I ran r2SCAN calculations in VASP for 13 crystals that contain rhodium, and the table collects their densities of states near the Fermi level. Structure relaxation was done earlier with PBEsol, and I kept those structures here. Mean atomic masses are not from the calculations but from the formulas.

| crystal | structure | mean atomic mass (u) | DOS within 0.2 eV of the Fermi level (states/eV per atom) |
|---|---|---|---|
| Li2GaRh | F-43m | 47 | 0.31 |
| Al5CoRh4 | P4/m | 61 | 0.27 |
| AlCuRh | Pmmm | 64 | 0.36 |
| Al2Co3Rh3 | P-6m2 | 67 | 0.65 |
| Fe2CoRh | Cmmm | 68 | 0.65 |
| Al3NiRhIr | P4mm | 72 | 0.40 |
| AlFePdRh | Pmmm | 73 | 0.59 |
| Cu3Rh | Cmmm | 73 | 0.69 |
| CrFeRh4Ge2 | R-3m | 83 | 0.70 |
| VRh2Sn | I4/mmm | 94 | 0.76 |
| TiTaCo2Rh2Ru2 | Pmmm | 94 | 0.94 |
| RhRu2 | Cmcm | 102 | 0.79 |
| TiTaNb2Rh4 | Amm2 | 103 | 0.43 |

The highest density of states near the Fermi level in the table belongs to TiTaCo2Rh2Ru2 (0.94 states/eV per atom), the lowest to Al5CoRh4 (0.27 states/eV per atom). As a rule, the higher the mean atomic mass, the higher the density of states near the Fermi level, although the trend is not strict. One case against the trend: for TiTaNb2Rh4 the mean atomic mass is 103 u and the density of states near the Fermi level is 0.43 states/eV per atom, for Cu3Rh the mean atomic mass is 73 u and the density of states near the Fermi level is 0.69 states/eV per atom. The higher mean atomic mass here comes with the lower density of states near the Fermi level. For the crystals that contain aluminium, 5 in all, the density of states near the Fermi level averages 0.45 states/eV per atom. For the remaining ones it averages 0.66 states/eV per atom.